Given: the maximum gap near the Fermi level and defect formation energy of 6 point defects in crystals that contain palladium, as calculated with r2SCAN in the unnamed plane-wave code.

\begin{tabular}{lrrrr}
\hline
crystal & crystal structure & defect & max. gap near the Fermi level (eV) & defect formation energy (eV) \\
\hline
KPd2O3 & R-3m & O vacancy, cell of 23 atoms & 0.221 & 2.384 \\
PdN2O6 & – & N vacancy, sheet, cell of 35 atoms & 1.342 & 1.976 \\
K2PdC2 & P-3m1 & Pd vacancy, cell of 29 atoms & 1.713 & 1.562 \\
PdSnS & Pca2\_1 & S-on-Pd antisite, cell of 24 atoms & 0.207 & 1.192 \\
Rb4Ni3Pd3S8 & C2 & Ni-on-Pd antisite (site 3 of 3), cell of 36 atoms & 1.150 & -0.056 \\
ZrPdSn & half-Heusler & O interstitial, cell of 25 atoms & 0.299 & -1.176 \\
\hline
\end{tabular}

No clear link between maximum gap near the Fermi level and defect formation energy appears in these data. The Pd vacancy in K2PdC2 has the largest maximum gap near the Fermi level in the table, 1.713 eV. The S-on-Pd antisite in PdSnS has the smallest maximum gap near the Fermi level, 0.207 eV.